## Distance to the site's neighbours, maximum gap near the Fermi level and change in volume per atom for point defects in crystals that contain selenium

The following table contains calculated distance to the site's neighbours, maximum gap near the Fermi level and change in volume per atom for 16 point defects in crystals that contain selenium. All calculations used r2SCAN and were run in the unnamed plane-wave code.

```
crystal      crystal structure                                            defect  mean distance to neighbours (Å)  max. gap near the Fermi level (eV)  change in volume (%)
BeSe               zinc blende                        Ag-doped, cell of 54 atoms                           2.5019                                 2.7                 1.738
Zn3Ga2Se6                   R3                         B-doped, cell of 33 atoms                           2.1282                                 1.5                -2.235
Ga2Se3                      Cc                        Cl-doped, cell of 50 atoms                           2.5500                                 1.5                 1.005
ZnIn2Se4                   I-4  25% Cd, +0.75% biaxial strain in the (001) plane                           2.6351                                 1.5                -0.563
SrCuSeF                 P4/nmm                        Sb-doped, cell of 32 atoms                           2.5560                                 1.5                 2.049
AlCuSe2                  I-42d                                            25% Ag                           2.6000                                 1.4                 3.370
Mg2Cd2Te3Se                 C2                        Ga-doped, cell of 32 atoms                           2.7696                                 1.4                -0.081
ZnSe                  wurtzite                        Pd-doped, cell of 36 atoms                           2.5116                                 1.1                 0.373
CuBSe2                   I-42d                                            25% Bi                           2.3674                                 0.9                 9.286
Cd2TeSe                  P-4m2                        In-doped, cell of 32 atoms                           2.8190                                 0.7                 0.999
Rb5CuSe3                 P-62m                        Te-doped, cell of 27 atoms                           2.6652                                 0.6                 2.055
PbSe                 rock salt                         I-doped, cell of 32 atoms                           3.2953                                 0.6                 1.832
Mg3Pb4Se4S3                R3m                                          8.33% Sn                           2.9983                                 0.5                -0.307
Cd8Se3S5                  P3m1                                          12.5% Al                           2.5020                                 0.4                -1.156
InCuSe2                  I-42d                                            10% Sb                           2.7791                                 0.4                 1.005
InCdAgSe3                   Cm                        Al-doped, cell of 36 atoms                           2.4306                                 0.2                -0.525
```

The values of change in volume per atom span the interval between -2.235 %, for B-doped Zn3Ga2Se6, and 9.286 %, for CuBSe2 with 25% Bi. For the crystals considered here, knowing the change in volume per atom gives little indication of the distance to the site's neighbours. The mean change in volume per atom is 3.553 % for the 5 crystals that contain copper and 0.098 % for those that do not.